## Data for mercury-doped crystals: maximum gap near the Fermi level and change in volume per atom

The table below lists the maximum gap near the Fermi level and change in volume per atom of 9 mercury-doped crystals, as I calculated them with HSE06 in the unnamed plane-wave code.

```
crystal,crystal structure,defect,max. gap near the Fermi level (eV),change in volume (%)
Al2O3,Pbcn,"Hg-doped, cell of 40 atoms",4.2,3.74
ZnCN2,I-42d,"Hg-doped, cell of 48 atoms",4.1,2.26
Mg2ZnSe2S,Cmc2_1,"Hg-doped, cell of 48 atoms",3.3,1.05
ZnS,P6_3mc,"Hg-doped, cell of 48 atoms",3.0,1.12
ZnAg2I4,Pmn2_1,"Hg-doped, cell of 28 atoms",2.8,1.36
ZnSe,zinc blende,"Hg-doped, cell of 54 atoms",2.2,0.92
GaAgTe2,I-42d,"Hg-doped, cell of 32 atoms",1.1,0.89
Ag2SiTe3,Cmc2_1,"Hg-doped, cell of 36 atoms",0.8,0.85
InAs,zinc blende,"Hg-doped, cell of 32 atoms",0.2,-0.08
```

As a rule, the change in volume per atom and the maximum gap near the Fermi level rise together in this table, though not in every case. I note Hg-doped ZnAg2I4 and Hg-doped Mg2ZnSe2S as one departure from the rule. The change in volume per atom of Hg-doped ZnAg2I4 (1.36 %) is larger than that of Hg-doped Mg2ZnSe2S (1.05 %), and still its maximum gap near the Fermi level, 2.8 eV, is smaller than 3.3 eV. Of the crystals listed, Hg-doped Al2O3 has the largest change in volume per atom (3.74 %) and Hg-doped InAs the smallest change in volume per atom (-0.08 %).